Calculations with RPBE in VASP supply the band gaps of the 10 crystals that contain selenium gathered in the following table. The structures used here had been relaxed beforehand with r2SCAN. As for the mean atomic mass, it follows from the formula and involves no calculation.

```
crystal	structure	mean atomic mass (u)	band gap (eV)
HgCdSe2	P3m1	117.7	0.000
GaInTeSe	Ima2	97.8	0.000
Mg2ZnCdSe4	P4/mmm	67.8	0.000
Zn2CdSn3Se3S3	P31m	77.7	0.702
InTlTeSe	Ima2	131.4	0.724
Cs3KNa4Se4	P-43m	70.5	1.756
CsNaSe	half-Heusler	78.3	1.761
CsKNa2Se2	P-4m2	62.7	1.785
Mg3Zn2CdSe3S3	P31m	54.1	1.977
CsK3Na4Se4	P-43m	54.8	2.032
```

Although Zn2CdSn3Se3S3 and CsNaSe are almost alike in mean atomic mass, at 77.7 u and 78.3 u, their band gaps of 0.702 eV and 1.761 eV are clearly apart. In general, a higher mean atomic mass goes with a smaller band gap, though not in every case. For InTlTeSe, the mean atomic mass of 131.4 u exceeds the 67.8 u of Mg2ZnCdSe4, yet its band gap is larger, 0.724 eV against 0.000 eV, contrary to the trend. For the 4 crystals that contain sodium, the band gap averages 1.833 eV, whereas the other crystals average 0.567 eV.